## Table of crystals that contain sulfur with minimum optical phonon frequency and mean nearest-neighbour distance

Here are 8 crystals that contain sulfur with their minimum optical phonon frequency and mean nearest-neighbour distance. These values come from PBEsol calculations run in the unnamed plane-wave code.

| crystal | min. optical phonon at Γ (cm⁻¹) | mean nearest-neighbour distance (Å) |
|---|---|---|
| CuInS2 (R3m) | 43.45 | 2.33 |
| LiCuS (half-Heusler) | 165.85 | 2.37 |
| BaPdS3 (P6_3/mmc) | 12.40 | 2.56 |
| Hg6Te3SeS2 (P31m) | 16.50 | 2.63 |
| GeSb2S4 (I-4m2) | -146.85 | 2.68 |
| InBiS2 (P-6m2) | -48.93 | 2.70 |
| BaZrS3 (P6_3/mmc) | -31.11 | 2.71 |
| Ge4TeS3 (R-3m) | -106.44 | 2.72 |

Of all the entries, CuInS2 has the smallest mean nearest-neighbour distance (2.33 Å), while Ge4TeS3 has the largest (2.72 Å). On the whole, mean nearest-neighbour distance and minimum optical phonon frequency move in opposite directions here. Where the mean nearest-neighbour distance is larger, the minimum optical phonon frequency is usually lower. For BaZrS3 and GeSb2S4, the mean nearest-neighbour distance is 2.71 Å and 2.68 Å, and the minimum optical phonon frequency is -31.11 cm⁻¹ and -146.85 cm⁻¹. Here the crystal with the larger mean nearest-neighbour distance has the higher minimum optical phonon frequency, against the tendency. In the phonon table, a negative frequency is how an imaginary frequency is reported. An imaginary mode tells you that the structure is not stable in this form.